## Crystals that contain scandium, with band gap and effective hole mass

Given below are band gap and effective hole mass of 12 crystals that contain scandium, as calculated with r2SCAN using the unnamed code. The crystal structures had been relaxed with a different method, PBEsol, before these calculations.

| crystal | structure | band gap (eV) | hole mass (mₑ) |
|---|---|---|---|
| LuScSiGeO7 | P1 | 5.22 | 2.591 |
| ScTaO4 | Cmmm | 3.08 | 2.077 |
| ScZnInO4 | R3m | 2.35 | 1.905 |
| Sc2Al2SiO8 | C2/m | 4.42 | 1.900 |
| Sc2Pb3O5F2 | I4/mmm | 2.82 | 0.885 |
| SrSc2HfO6 | R32 | 3.54 | 0.867 |
| ScInN2 | P3m1 | 1.16 | 0.657 |
| Sc3AlInN5 | Cm | 1.57 | 0.640 |
| ScInN2 | C2/m | 1.88 | 0.614 |
| Sc2Al3GaN6 | C2/m | 2.18 | 0.521 |
| Sc3Al2N5 | C2/m | 0.99 | 0.439 |
| ScInN2 | R-3m | 2.31 | 0.425 |

A tendency is seen: as the effective hole mass rises, the band gap mostly rises with it. The trend is not followed by ScInN2 (P3m1) and ScInN2 (R-3m). The effective hole mass of ScInN2 (P3m1) is larger (0.657 mₑ, against 0.425 mₑ for ScInN2 (R-3m)), while the band gap of ScInN2 (P3m1), at 1.16 eV, is smaller than the 2.31 eV of ScInN2 (R-3m). The 6 crystals that contain oxygen have a mean band gap of 3.57 eV, the others a mean of 1.68 eV. ScZnInO4 and Sc2Al2SiO8 have nearly the same effective hole mass (1.905 mₑ and 1.900 mₑ), but their band gap differs clearly: 2.35 eV against 4.42 eV. Of all entries, LuScSiGeO7 has the largest band gap (5.22 eV) and Sc3Al2N5 the smallest (0.99 eV).